# Debye temperature, longitudinal speed of sound and Young's modulus computed for crystals that contain strontium

For 6 crystals that contain strontium we calculated the Debye temperature, longitudinal speed of sound and Young's modulus with SevenNet-l3i5, using SevenNet 0.13.0, and the results are collected in the table below.

| crystal | elastic Debye temperature (K) | longitudinal speed of sound (km/s) | Young's modulus (GPa) |
|---|---|---|---|
| Sr6GaBiO2 (P4/mmm) | 205.73 | 3.24 | 44.1 |
| BaSr3Cl4F4 (I4mm) | 266.33 | 4.21 | 51.5 |
| SrZnAlSi2 (P3m1) | 287.30 | 4.86 | 54.5 |
| SrTiGaIr (F-43m) | 238.44 | 4.18 | 87.7 |
| Sr2ZrTiO6 (Amm2) | 383.54 | 5.95 | 101.3 |
| BaSrZr2O6 (Pmn2_1) | 494.04 | 6.58 | 192.5 |

The Young's modulus is highest for BaSrZr2O6 (192.5 GPa) and lowest for Sr6GaBiO2 (44.1 GPa). The Debye temperature tends to follow the Young's modulus, being higher for most crystals whose Young's modulus is higher. SrTiGaIr and BaSr3Cl4F4 go against this tendency: with a Young's modulus of 87.7 GPa, SrTiGaIr exceeds BaSr3Cl4F4 (51.5 GPa) in this respect, yet its Debye temperature, 238.44 K, is lower than that of BaSr3Cl4F4, 266.33 K.